r2SCAN+D4 calculations in VASP gave the minimum direct gap and mean nearest-neighbour distance listed here for 16 crystals that contain silicon.

\begin{tabular}{lrrr}
\hline
crystal & structure & minimum direct gap (eV) & mean nearest-neighbour distance (Å) \\
\hline
SiO2 & P4\_12\_12 & 6.428 & 1.6124 \\
MgSiN2 & I-42d & 4.274 & 1.8307 \\
SiC & zinc blende & 5.072 & 1.8813 \\
ZnSiN2 & R3m & 1.185 & 1.7707 \\
Si3N4 & Fd-3m & 4.078 & 1.7984 \\
MgSiP2 & Pna2\_1 & 2.265 & 2.3047 \\
SiSe2 & CdI2 type & 1.471 & 2.4615 \\
SiS2 & P3\_221 & 2.995 & 2.1341 \\
SiSe2 & P3\_221 & 2.124 & 2.2926 \\
SiO2 & P6\_222 & 6.491 & 1.6077 \\
MgSiAs2 & Pna2\_1 & 1.972 & 2.4031 \\
Si3N4 & I-43d & 4.941 & 1.7399 \\
SiO2 & P3\_121 & 6.931 & 1.6114 \\
Si3N4 & P6\_3/m & 5.220 & 1.7282 \\
SiC & wurtzite & 4.504 & 1.8779 \\
MgSiSb2 & Pna2\_1 & 1.268 & 2.6284 \\
\hline
\end{tabular}

Mean nearest-neighbour distance and minimum direct gap mostly run opposite: a larger mean nearest-neighbour distance usually comes with a smaller minimum direct gap. One exception is MgSiP2 compared with ZnSiN2: a larger mean nearest-neighbour distance (2.3047 Å against 1.7707 Å), but a larger minimum direct gap (2.265 eV against 1.185 eV).